**Sheets that contain selenium compared by minimum direct gap, layer spacing and mean nearest-neighbour distance**

This table covers 15 sheets that contain selenium. Its columns give the minimum direct gap, layer spacing and mean nearest-neighbour distance, computed with rev-vdW-DF2 using VASP.

```json
[
  {"crystal": "PbSeO3", "form": "2 layers", "minimum direct gap (eV)": 3.247, "layer spacing (Å)": 4.231, "mean nearest-neighbour distance (Å)": 1.86},
  {"crystal": "WSe2", "form": "parallel, Se over W", "minimum direct gap (eV)": 1.560, "layer spacing (Å)": 6.560, "mean nearest-neighbour distance (Å)": 2.54},
  {"crystal": "GeSe", "form": "turned 180°, Ge over Ge", "minimum direct gap (eV)": 1.471, "layer spacing (Å)": 4.448, "mean nearest-neighbour distance (Å)": 2.56},
  {"crystal": "GaSe", "form": "turned 180°, Se over a hollow", "minimum direct gap (eV)": 1.387, "layer spacing (Å)": 7.976, "mean nearest-neighbour distance (Å)": 2.47},
  {"crystal": "W2Te3Se", "form": "2 layers", "minimum direct gap (eV)": 1.060, "layer spacing (Å)": 6.929, "mean nearest-neighbour distance (Å)": 2.64},
  {"crystal": "ZrSe2", "form": "2 layers", "minimum direct gap (eV)": 1.044, "layer spacing (Å)": 6.147, "mean nearest-neighbour distance (Å)": 2.70},
  {"crystal": "Pb4TeSe2S", "form": "2 layers", "minimum direct gap (eV)": 0.949, "layer spacing (Å)": 6.051, "mean nearest-neighbour distance (Å)": 2.84},
  {"crystal": "Sc2TeSe2", "form": "2 layers", "minimum direct gap (eV)": 0.929, "layer spacing (Å)": 9.616, "mean nearest-neighbour distance (Å)": 2.74},
  {"crystal": "WTeSe", "form": "parallel, Se over W", "minimum direct gap (eV)": 0.904, "layer spacing (Å)": 6.797, "mean nearest-neighbour distance (Å)": 2.62},
  {"crystal": "GeSnSeS", "form": "4 layers", "minimum direct gap (eV)": 0.865, "layer spacing (Å)": 5.473, "mean nearest-neighbour distance (Å)": 2.57},
  {"crystal": "PbSe", "form": "parallel, Pb over Se", "minimum direct gap (eV)": 0.600, "layer spacing (Å)": 5.322, "mean nearest-neighbour distance (Å)": 2.81},
  {"crystal": "GaTlTeSe", "form": "2 layers", "minimum direct gap (eV)": 0.577, "layer spacing (Å)": 8.348, "mean nearest-neighbour distance (Å)": 2.69},
  {"crystal": "AlInTeSe", "form": "3 layers", "minimum direct gap (eV)": 0.490, "layer spacing (Å)": 8.548, "mean nearest-neighbour distance (Å)": 2.67},
  {"crystal": "BiSbSe3", "form": "turned 180°, Se over Sb", "minimum direct gap (eV)": 0.463, "layer spacing (Å)": 9.719, "mean nearest-neighbour distance (Å)": 2.88},
  {"crystal": "Bi2Te2Se", "form": "3 layers", "minimum direct gap (eV)": 0.258, "layer spacing (Å)": 10.034, "mean nearest-neighbour distance (Å)": 3.04}
]
```

Bi2Te2Se has the largest mean nearest-neighbour distance here, 3.04 Å. PbSeO3 has the smallest, 1.86 Å. The mean nearest-neighbour distance and the minimum direct gap tend to go opposite ways. A larger mean nearest-neighbour distance usually comes with a smaller minimum direct gap. There can be exceptions. Not every pair follows this. For Pb4TeSe2S, the mean nearest-neighbour distance is 2.84 Å, above the 2.67 Å of AlInTeSe. But the minimum direct gap of Pb4TeSe2S is 0.949 eV, which is larger than the 0.490 eV of AlInTeSe.